Listed are 11 sulfur-doped crystals that contain carbon with their density of states near the Fermi level and distance to the site's neighbours, as calculated in VASP 6.6.1 with r2SCAN.

| crystal | crystal structure | defect | DOS within 0.4 eV of the Fermi level (states/eV per atom) | mean distance to neighbours (Å) |
|---|---|---|---|---|
| VC | rock salt | S-doped, cell of 32 atoms | 0.5 | 2.3096 |
| TaNbCN | P3m1 | S-doped, cell of 36 atoms | 0.4 | 2.3653 |
| Zr2AlC | P6_3/mmc | S-doped, cell of 32 atoms | 0.4 | 2.4447 |
| Ta6CN2 | P-31m | S-doped, cell of 27 atoms | 0.3 | 2.3279 |
| Ti2CN | R-3m | S-doped, cell of 28 atoms | 0.3 | 2.3349 |
| WMo3C4 | P6_3/mmc | S-doped, cell of 32 atoms | 0.3 | 2.3399 |
| Hf4CN3 | Pm-3m | S-doped, cell of 32 atoms | 0.3 | 2.4472 |
| Hf3CN2 | P2/m | S-doped, cell of 24 atoms | 0.3 | 2.4563 |
| ZrHfCN | R3m | S-doped, cell of 28 atoms | 0.2 | 2.4922 |
| Hf2CN | R-3m | S-doped, cell of 28 atoms | 0.2 | 2.4671 |
| Hf3NbC4 | R-3m | S-doped, cell of 32 atoms | 0.2 | 2.4644 |

At the top of the range in distance to the site's neighbours stood S-doped ZrHfCN with 2.4922 Å, and at the bottom S-doped VC with 2.3096 Å. On the whole, a higher density of states near the Fermi level went with a smaller distance to the site's neighbours in this table. Against this tendency, S-doped Zr2AlC had a higher density of states near the Fermi level than S-doped Ta6CN2 (0.4 states/eV per atom and 0.3 states/eV per atom) but a larger distance to the site's neighbours (2.4447 Å and 2.3279 Å).